The 9 films with (110) faces in the table below were treated with rSCAN in VASP, and their calculated band gap, electron affinity and ionisation energy are listed. All calculations were carried out on structures relaxed beforehand with PBE.

| crystal | crystal structure | film | band gap (eV) | electron affinity (eV) | ionisation energy (eV) |
|---|---|---|---|---|---|
| C(110) | diamond | 16.4 Å, H-capped | 2.37 | 0.70 | 3.073 |
| PbS(110) | rock salt | 10.6 Å | 0.25 | 4.30 | 4.549 |
| Ba2Te3(110) | I4_1md | 9.4 Å | 1.14 | 3.46 | 4.609 |
| SiGe(110) | zinc blende | 21.8 Å, H-capped | 1.01 | 3.62 | 4.629 |
| RbNaHI(110) | P4mm | 12.3 Å | 3.54 | 1.37 | 4.910 |
| Al5As3P2(110) | – | 10 Å, P at the surface | 1.12 | 4.60 | 5.726 |
| MgTe(110) | zinc blende | 16.1 Å | 2.93 | 3.23 | 6.163 |
| CdS(110) | zinc blende | 6.3 Å | 2.09 | 4.12 | 6.215 |
| LiBO2(110) | I-42d | 6.0 Å | 6.10 | 0.75 | 6.848 |

Values of the band gap range from 0.25 eV for PbS(110) to 6.10 eV for LiBO2(110). In general, the electron affinity tends to be smaller where the band gap is larger. The comparison of RbNaHI(110) with C(110) runs counter to this trend. Although RbNaHI(110) has the larger band gap of the two (3.54 eV against 2.37 eV), its electron affinity is larger (1.37 eV against 0.70 eV).